The table lists the maximum atomic spin moment and layer spacing of 6 sheets that contain vanadium, calculated with r2SCAN+D3(BJ) in VASP.

```json
[
  {"crystal": "VF4", "form": "2 layers", "max. spin moment of an atom (μB)": 1.0, "layer spacing (Å)": 4.6816},
  {"crystal": "VAgP2Se6", "form": "2 layers", "max. spin moment of an atom (μB)": 2.0, "layer spacing (Å)": 6.7105},
  {"crystal": "VClO", "form": "2 layers", "max. spin moment of an atom (μB)": 1.9, "layer spacing (Å)": 7.9172},
  {"crystal": "VTe2", "form": "4 layers", "max. spin moment of an atom (μB)": 1.6, "layer spacing (Å)": 6.6988},
  {"crystal": "VSnSe2S2", "form": "2 layers", "max. spin moment of an atom (μB)": 1.3, "layer spacing (Å)": 5.9222},
  {"crystal": "VSnSe4", "form": "2 layers", "max. spin moment of an atom (μB)": 1.4, "layer spacing (Å)": 6.0271}
]
```

Across the table, maximum atomic spin moment and layer spacing tend to increase together: crystals with a larger maximum atomic spin moment mostly have a larger layer spacing. Comparing VAgP2Se6 with VClO gives a counterexample. The maximum atomic spin moment of VAgP2Se6 (2.0 μB) exceeds that of VClO (1.9 μB), while the layer spacing of VAgP2Se6 (6.7105 Å) is smaller than that of VClO (7.9172 Å).